**Maximum atomic spin moment and Fermi velocity of crystals that contain nitrogen**

Below are the maximum atomic spin moment and Fermi velocity of 6 crystals that contain nitrogen. Each value comes from an r2SCAN calculation carried out in the unnamed code. The calculations use crystal structures that had already been relaxed with another method, PBEsol.

| crystal | structure | max. spin moment of an atom (μB) | mean Fermi velocity (×10⁵ m/s) |
|---|---|---|---|
| CrMoCN | P3m1 | 1.17 | 2.5 |
| ZrCrCN | P3m1 | 1.98 | 2.9 |
| TaCrN2 | R-3m | 2.05 | 5.0 |
| TiCrCN | R3m | 2.05 | 3.8 |
| NbCrN2 | R-3m | 2.14 | 4.5 |
| TaCrN2 | Cm | 2.43 | 4.0 |

The largest maximum atomic spin moment belongs to TaCrN2 (Cm) (2.43 μB) and the smallest to CrMoCN (1.17 μB). The maximum atomic spin moment and the Fermi velocity largely go together: a larger maximum atomic spin moment usually comes with a higher Fermi velocity. One exception is TaCrN2 (Cm), which has a larger maximum atomic spin moment than TaCrN2 (R-3m) (2.43 μB against 2.05 μB) but a lower Fermi velocity (4.0 ×10⁵ m/s against 5.0 ×10⁵ m/s). The mean maximum atomic spin moment is 1.73 μB for the 3 crystals that contain carbon and 2.21 μB for those that do not.